The table below lists the density of states near the Fermi level and net spin moment per atom of 9 crystals that contain selenium, all calculated with rSCAN in VASP. All geometries were taken from earlier relaxations with PBE+D3(BJ).

```
crystal            DOS within 0.2 eV of the Fermi level (states/eV per atom)  net moment per atom (μB)
ReWSeS3 (P3m1)                                                          0.36                      0.13
ReMoSeS3 (P3m1)                                                         0.38                      0.13
ReWSe3S (P3m1)                                                          0.39                      0.16
Hf2VTe3Se3 (P3m1)                                                       0.39                      0.14
Ti2VTe3Se3 (P3m1)                                                       0.47                      0.13
VReSeS3 (P3m1)                                                          0.49                      0.23
TaReSe3S (P3m1)                                                         0.60                      0.08
Re2TeSe3 (P3m1)                                                         0.61                      0.09
V2Se2S (P-3m1)                                                          0.70                      0.80
```

The net spin moment per atom is largest for V2Se2S (0.80 μB) and smallest for TaReSe3S (0.08 μB). Knowing the density of states near the Fermi level of a crystal in this table tells us little about its net spin moment per atom. If we group together the 6 crystals that contain rhenium, their net spin moments per atom average 0.14 μB. The other crystals average 0.36 μB.